Crystals that contain germanium and their calculated band gaps

The table lists the band gaps of 7 crystals that contain germanium, calculated with WC in FLEUR. Prior to these calculations, all structures were relaxed using PBEsol. The values of mean atomic mass derive from the composition, not from the calculations.

| crystal | structure | mean atomic mass (u) | band gap (eV) |
|---|---|---|---|
| ZnCdGe2P4 | I-4 | 55.87 | 0.96 |
| Ni2Ir2SiGe3 | Pm | 93.48 | 0.00 |
| Ti3GeO8 | P2/m | 28.69 | 1.58 |
| LiLaGeP2 | Pmmm | 56.09 | 0.00 |
| Ge3SnO8 | Immm | 38.72 | 1.17 |
| La2MgGeO6 | P4/mmm | 47.07 | 2.98 |
| MnCo2Ge | Heusler | 61.36 | 0.00 |

A mean band gap of 1.91 eV is found for the 3 entries that contain oxygen, as against 0.24 eV for the others. A larger band gap is, for the most part, accompanied by a lower mean atomic mass. The tendency does not hold for La2MgGeO6 and Ti3GeO8. Although La2MgGeO6 has a larger band gap (2.98 eV, against 1.58 eV for Ti3GeO8), its mean atomic mass of 47.07 u is higher than the 28.69 u of Ti3GeO8.